## Summary: Debye temperature, density, shear modulus and formation energy of crystals of four elements

Using VASP with PBEsol, I calculated the Debye temperature, density, shear modulus and formation energy of 7 crystals of four elements, and these are the values.

| crystal | elastic Debye temperature (K) | density (g/cm³) | shear modulus (GPa) | formation energy (eV/atom) |
|---|---|---|---|---|
| ScAlBi2O6 (R-3) | 448.00 | 8.056 | 77.99 | −2.317 |
| ZrSiN2O (Cc) | 493.05 | 3.536 | 47.51 | −1.895 |
| In2BAsP2 (Imm2) | 359.05 | 5.028 | 44.66 | −0.061 |
| KNaSb2O6 (R3) | 360.06 | 4.581 | 32.28 | −1.713 |
| Na4Mg2SeS3 (Fmm2) | 277.93 | 2.073 | 12.48 | −1.095 |
| Rb2Ca2SbAs (P4mm) | 178.15 | 3.354 | 10.74 | −0.819 |
| K4CdAsP (R3m) | 184.12 | 2.448 | 8.25 | −0.361 |

As a tendency, I see a higher Debye temperature in the crystals whose shear modulus is higher. Compared with ZrSiN2O, ScAlBi2O6 has a higher shear modulus (77.99 GPa against 47.51 GPa) and still a Debye temperature that is lower (448.00 K against 493.05 K). The Debye temperature ranges from 178.15 K for Rb2Ca2SbAs to 493.05 K for ZrSiN2O.